Data: density, maximum zone-centre phonon frequency without LO shift and mean nearest-neighbour distance of crystals of two elements

11 crystals of two elements, density, maximum zone-centre phonon frequency without LO shift and mean nearest-neighbour distance. All values calculated with PET-OMat-S in UPET.

```
crystal               density (g/cm³)  max. phonon at Γ, no LO shift (cm⁻¹)  mean nearest-neighbour distance (Å)
ZrTa (P-3m1)                     10.9                                164.37                                 3.02
In2Cu (antifluorite)              7.5                                139.18                                 2.76
Ag3Pd (Cmmm)                     10.5                                177.56                                 2.88
AlN (wurtzite)                    3.2                                707.86                                 1.90
NiAg3 (P4/mmm)                   10.0                                204.49                                 2.73
GePb (zinc blende)                6.9                                171.94                                 2.79
FeNi7 (Cmmm)                      8.9                                293.91                                 2.48
Si4Pb (R3m)                       4.4                                463.79                                 2.42
AuHg3 (Pm-3n)                    14.3                                134.16                                 2.93
PtRu4 (I4/mmm)                   14.0                                234.27                                 2.63
HfOs (CsCl type)                 17.7                                145.39                                 2.82
```

Maximum zone-centre phonon frequency without LO shift ranges from 134.16 cm⁻¹ for AuHg3 to 707.86 cm⁻¹ for AlN. As a tendency, mean nearest-neighbour distance is smaller in crystals whose maximum zone-centre phonon frequency without LO shift is higher. One exception: Ag3Pd, with maximum zone-centre phonon frequency without LO shift 177.56 cm⁻¹, has a mean nearest-neighbour distance of 2.88 Å, while In2Cu, with maximum zone-centre phonon frequency without LO shift 139.18 cm⁻¹, has 2.76 Å. So Ag3Pd has the higher maximum zone-centre phonon frequency without LO shift but its mean nearest-neighbour distance is larger.